I ran PBEsol calculations in Quantum ESPRESSO for 6 point defects in crystals that contain boron. The table gives the resulting gap between filled and empty levels, maximum atomic spin moment and substitution energy for each of them.

```
crystal    crystal structure                            defect  gap between filled and empty levels (eV)  max. spin moment of an atom (μB)  substitution energy (eV)
RhBO3                   R-3c        Ru-doped, cell of 40 atoms                                      0.26                               0.5                     0.076
BPS4                     I-4        Ge-doped, cell of 30 atoms                                      0.11                               0.2                     1.666
BaInBO3F2              P-62c        Zn-doped, cell of 48 atoms                                      0.00                               0.1                     6.472
TaBO4               I4_1/amd        Cd-doped, cell of 36 atoms                                      0.04                               0.1                     9.308
GePbB2O6                 R-3        Zn-doped, cell of 40 atoms                                      0.00                               0.1                     5.178
BN                         –  O-doped, sheet, cell of 32 atoms                                      0.00                               0.0                     1.698
```

As a rule, where the maximum atomic spin moment is larger, the gap between filled and empty levels is larger too.